For 16 crystals that contain germanium, the volume per atom and formation energy were calculated with r2SCAN+D3(BJ)-ATM using the unnamed code. The results are tabulated below. The mean atomic masses were derived from the formulas alone.

```
crystal            mean atomic mass (u)  volume per atom (Å³)  formation energy (eV/atom)
ZrTiSi3Ge (C222)                  49.33                15.574                      -0.503
Cs4GeSnI12 (R-3m)                124.77                43.437                      -1.246
MgAg2GeSe4 (I-4)                  78.57                25.501                      -0.535
HfTiGe2O8 (I-4)                   41.63                 9.840                      -2.665
ZrHfTiGeO8 (I-4)                  43.18                10.293                      -3.124
MgGeN2 (Pna2_1)                   31.24                11.649                      -0.778
MgZnSiGeP4 (I-4)                  39.29                20.211                      -0.385
CdGeAs2 (I-42d)                   83.72                24.944                      -0.139
SrGe2 (P6/mmm)                    77.63                25.218                      -0.500
Si4GeSnO12 (C2)                   27.54                13.174                      -2.558
WSiGe (I4mm)                      94.85                14.097                      -0.107
SiGeSn2O8 (I-4m2)                 38.84                10.936                      -2.031
Zr4GeO10 (Immm)                   39.83                10.562                      -3.156
Pt8SiGe3 (P4/mmm)                150.55                16.195                      -0.516
MgGeBi2 (I-42d)                  128.72                33.895                       0.061
TiGe2 (Fddd)                      64.38                15.609                      -0.432
```

Of all entries, Cs4GeSnI12 gave the largest volume per atom (43.437 Å³) and HfTiGe2O8 the smallest (9.840 Å³). Where the mean atomic mass was higher, the volume per atom was usually larger too. An exception appeared between HfTiGe2O8 and Si4GeSnO12. The mean atomic mass was 41.63 u for HfTiGe2O8 and 27.54 u for Si4GeSnO12, but the volume per atom was 9.840 Å³ and 13.174 Å³, so the volume per atom of HfTiGe2O8 was smaller. For the 5 entries that contain oxygen, the mean volume per atom came to 10.961 Å³. For the others it came to 22.394 Å³.

Calculations of this kind left open whether all these crystals can be made. Several of them are known only as computed structures.